Computed values for crystals that contain vanadium: net spin moments per atom

The following table gives calculated values for 12 crystals that contain vanadium: the net spin moments per atom, obtained with r2SCAN in VASP. These calculations use structures that had already been relaxed with PBE+D3(BJ). Note on the mass column: these values follow from the formulas and are not calculated results.

```
crystal   structure  mean atomic mass (u)  net moment per atom (μB)
VPt3Te8        P2/m                   138                      0.18
VWTe2Se2       P3m1                   108                      0.16
VPt3Se8        P2/m                   106                      0.14
HfVSe4        P-3m1                    91                      0.18
VSbSe4        P-6m2                    81                      0.17
VWSe2N2      P4/mmm                    70                      0.28
VSnSe2S2       P2/m                    65                      0.18
VMoSe2S2      P-6m2                    61                      0.15
HfVS4          P2/m                    60                      0.17
VSn4SeS9       P3m1                    60                      0.07
VSnSeS3      P2_1/m                    57                      0.18
VClO           Pmmn                    34                      0.67
```

The net spin moment per atom ranges from 0.07 μB for VSn4SeS9 to 0.67 μB for VClO. The mean atomic mass does not rise or fall with the net spin moment per atom in any consistent manner here. Among the crystals, 9 contain selenium. Their mean net spin moment per atom is 0.17 μB, while the other crystals have a mean of 0.34 μB.